Computed band gaps for crystals of space group Pm that contain nitrogen

The following table contains calculated band gaps for 7 crystals of space group Pm that contain nitrogen. The calculations were done with LDA in GPAW. Prior to these calculations, the crystal structures were relaxed with PBEsol. I derived the mean atomic mass from the chemical formula, not from the calculations.

```
crystal	mean atomic mass (u)	band gap (eV)
GaAl3N4	25.84	3.61
Si3Ge3N8	29.59	3.25
Al7InN8	25.98	2.83
GaAlN2	31.18	1.69
Hf3Ti2WN6	74.92	0.00
Al3GaP2N2	30.08	0.00
In2AsN	79.64	0.00
```

The band gap and the mean atomic mass mostly move in opposite directions in this table: a larger band gap usually goes with a lower mean atomic mass. The tendency does not hold for Si3Ge3N8 and Al7InN8. The band gap of Si3Ge3N8 is larger (3.25 eV, against 2.83 eV for Al7InN8). Its mean atomic mass is higher (29.59 u, against 25.98 u).

The band gaps reported here were calculated with LDA, which usually underestimates them compared with measurement.